For 13 crystals that contain platinum, I calculated the maximum atomic spin moments with revPBE as implemented in FLEUR. The results are collected in the following table. I took the geometries from a prior relaxation with PBEsol. The column with the mean atomic mass is determined by the formula of each crystal rather than by the calculations.

<table>
<tr><th>crystal</th><th>structure</th><th>max. spin moment of an atom (μB)</th><th>mean atomic mass (u)</th></tr>
<tr><td>Mn2Ni5Pt</td><td>P4/mmm</td><td>3.260</td><td>75</td></tr>
<tr><td>FeCoNi5Pt</td><td>Immm</td><td>2.957</td><td>75</td></tr>
<tr><td>MnPt</td><td>P4/mmm</td><td>3.470</td><td>125</td></tr>
<tr><td>CoNiPtRu</td><td>Pmmm</td><td>1.478</td><td>103</td></tr>
<tr><td>Fe2Ni5Pt</td><td>P4/mmm</td><td>2.970</td><td>75</td></tr>
<tr><td>MnFePt2</td><td>Pmmm</td><td>3.412</td><td>125</td></tr>
<tr><td>NiPtRhRu</td><td>Pmmm</td><td>0.000</td><td>114</td></tr>
<tr><td>FeNiPt2</td><td>P4/mmm</td><td>3.183</td><td>126</td></tr>
<tr><td>MnCoNiPt</td><td>Pmmm</td><td>2.914</td><td>92</td></tr>
<tr><td>CoPt</td><td>WC type</td><td>1.953</td><td>127</td></tr>
<tr><td>Ni5Pt</td><td>P-3m1</td><td>0.716</td><td>81</td></tr>
<tr><td>FeCo6Pt</td><td>Fm-3m</td><td>2.782</td><td>76</td></tr>
<tr><td>FeCo5NiPt</td><td>Immm</td><td>2.811</td><td>76</td></tr>
</table>

- For these crystals, knowing the maximum atomic spin moment says little about the mean atomic mass.
- Averaged over the 4 crystals that contain manganese, the maximum atomic spin moment is 3.264 μB. For the remaining crystals, the mean is 2.094 μB.
- The maximum atomic spin moment ranges from 0.000 μB for NiPtRhRu to 3.470 μB for MnPt.